## Calculated density and volume per atom of crystals of space group C2/m

We calculate density and volume per atom for 19 crystals of space group C2/m with PBE, using CP2K, and list them below. Unlike the other values, the mean atomic mass follows directly from the formula.

| crystal | density (g/cm³) | volume per atom (Å³) | mean atomic mass (u) |
|---|---|---|---|
| Te | 6.4 | 33.11 | 128 |
| Se | 5.7 | 23.14 | 79 |
| Zr3HfSe8 | 6.7 | 22.44 | 90 |
| SiGe | 3.8 | 22.05 | 50 |
| Hf2V2WMo | 11.8 | 17.28 | 123 |
| NaSn2BiO6 | 5.5 | 17.21 | 57 |
| Ti3Al4 | 3.7 | 16.32 | 36 |
| YScN2 | 5.1 | 13.21 | 40 |
| Mg2As2O7 | 3.7 | 12.50 | 28 |
| AlInCu2O4 | 5.6 | 12.38 | 42 |
| Sc4InN5 | 5.1 | 11.84 | 36 |
| HfNb2C3 | 9.6 | 11.56 | 67 |
| Ta2Nb3VC6 | 9.6 | 10.96 | 64 |
| HfTa2W4N7 | 15.1 | 10.77 | 98 |
| TaNb3V2C6 | 8.3 | 10.62 | 53 |
| HfMo5N6 | 9.8 | 10.46 | 62 |
| ZrTi3N4 | 5.9 | 10.26 | 36 |
| NbVC2 | 6.8 | 10.26 | 42 |
| Si3GeO8 | 4.6 | 8.48 | 24 |

As a rule, where the density is higher, the mean atomic mass is higher too. Exceptions exist, among them HfMo5N6 and Te. The density of HfMo5N6 is higher (9.8 g/cm³ versus 6.4 g/cm³), while its mean atomic mass is lower (62 u versus 128 u). Te has the heavier atoms but is still less dense than HfMo5N6. Its atoms take up more room, 33.11 Å³ against 10.46 Å³. Density is mean atomic mass over volume per atom, so the larger volume accounts for the difference. The mean atomic mass of Zr3HfSe8, 90 u, differs clearly from that of NbVC2, 42 u, although their densities are close (6.7 g/cm³ and 6.8 g/cm³).